## Band gap, mean nearest-neighbour distance and surface energy for a set of films that contain selenium

The table below lists the band gap, mean nearest-neighbour distance and surface energy of 9 films that contain selenium. All values were calculated with PBEsol in GPAW 26.7.0.

| crystal | crystal structure | film | band gap (eV) | mean nearest-neighbour distance (Å) | surface energy (J/m²) |
|---|---|---|---|---|---|
| CsKSe(110) | half-Heusler | 8.5 Å | 1.614 | 3.3639 | 0.20 |
| Te2Se(100) | C2 | 10.8 Å | 0.589 | 2.6465 | 0.22 |
| ZnCdSe2(11-20) | P3m1 | 8.3 Å | 1.759 | 2.4495 | 0.29 |
| TeSe5(100) | C2 | 15.8 Å | 0.348 | 2.4500 | 0.37 |
| RbLiSe(100) | P4/nmm | 16.0 Å | 2.118 | 2.8299 | 0.38 |
| Nb4GaSe8(001) | F-43m | 10.4 Å | 0.000 | 2.4799 | 0.41 |
| Rb2CaHfSe4(010) | C2/m | 6.1 Å | 0.000 | 2.7959 | 0.54 |
| CuSe2(100) | Pnnm | 10.0 Å | 0.000 | 2.3849 | 0.55 |
| Nb5Se2S2(001) | C2/m | 6.9 Å | 0.000 | 2.5354 | 0.93 |

As a rough rule in this set, the larger the band gap, the lower the surface energy, with some pairs breaking the pattern. Compare RbLiSe(100) with Te2Se(100). The band gap is 2.118 eV for RbLiSe(100) and 0.589 eV for Te2Se(100), so RbLiSe(100) has the larger band gap. Even so, its surface energy is higher: 0.38 J/m² against 0.22 J/m².